## Calculated ionisation energy and minimum direct gap of sheets that contain platinum

Calculated values of ionisation energy and minimum direct gap are given for 10 sheets that contain platinum. All calculations were carried out in GPAW 26.7.0 at the HSE06@PBE level. The crystal structures used here had previously been relaxed with PBE+D3(BJ).

| crystal | form | ionisation energy (eV) | minimum direct gap (eV) |
|---|---|---|---|
| Hf4PtSe2S8 | single layer | 6.320 | 1.78 |
| HfPtS4 | 3 layers | 6.447 | 1.92 |
| PtSnS4 | 3 layers | 6.533 | 2.11 |
| HfPtSe4 | 2 layers | 5.553 | 1.31 |
| PtS2 | turned 180°, S over S | 6.615 | 2.28 |
| PtTe2 | single layer | 4.910 | 1.61 |
| PdPtCl4 | 2 layers | 7.386 | 2.50 |
| PtSe2 | parallel, Se over a deeper Se | 5.037 | 1.28 |
| PtO2 | 3 layers | 8.091 | 3.49 |
| HfPt2Se6 | single layer | 5.530 | 1.60 |

The ionisation energies roughly follow the minimum direct gaps, with the higher ionisation energies found mostly among the crystals of larger minimum direct gap. A counterexample is PtTe2, whose minimum direct gap (1.61 eV) is larger than that of HfPtSe4 (1.31 eV) but whose ionisation energy (4.910 eV) is lower than the value for HfPtSe4 (5.553 eV).